This table holds the net spin moment per atom, density of states near the Fermi level and degree of spin polarisation near the Fermi level for 10 crystals of four elements. None of it is measured: the numbers were computed with PBEsol, using VASP. Before these calculations, all structures had been relaxed with PBE. Keep in mind that the mean atomic mass is fixed by the formula and is not an output of the calculations.

| crystal | net moment per atom (μB) | DOS within 0.2 eV of the Fermi level (states/eV per atom) | mean atomic mass (u) | degree of spin polarisation (%) |
|---|---|---|---|---|
| LaTiAl2O6 (P4/mmm) | 0.1 | 0.2 | 33.7 | 100 |
| K2FeCuH6 (P4/mmm) | 0.2 | 0.5 | 20.4 | 79 |
| BaHfFe2O6 (P4/mmm) | 0.5 | 0.6 | 52.4 | 65 |
| FeCu2GeS4 (I-42m) | 0.5 | 0.3 | 48.0 | 64 |
| SrHfFe2O6 (P4/mmm) | 0.5 | 0.5 | 47.4 | 60 |
| CaFe2PbO6 (P4/mmm) | 0.7 | 0.2 | 45.5 | 25 |
| SrFe2PbO6 (P4/mmm) | 0.7 | 0.2 | 50.3 | 21 |
| CoAgSnSb (Pmn2_1) | 0.1 | 0.7 | 101.8 | 19 |
| BaFe2PbO6 (P4/mmm) | 0.7 | 0.2 | 55.2 | 14 |
| CrAlCuSb (P2_1) | 0.4 | 0.6 | 66.1 | 12 |

The mean atomic mass and the degree of spin polarisation near the Fermi level mostly move in opposite directions here, with a few crystals out of step. For BaHfFe2O6 and CaFe2PbO6 the rule breaks down. The mean atomic mass is 52.4 u for BaHfFe2O6 and 45.5 u for CaFe2PbO6, while the degree of spin polarisation near the Fermi level is 65 % for BaHfFe2O6 and 25 % for CaFe2PbO6, so the degree of spin polarisation near the Fermi level of BaHfFe2O6 is higher. The degree of spin polarisation near the Fermi level ranges from 12 % for CrAlCuSb up to 100 % for LaTiAl2O6. If we take only the 3 crystals that contain lead, the degree of spin polarisation near the Fermi level averages 20 %. Over the remaining crystals it averages 57 %.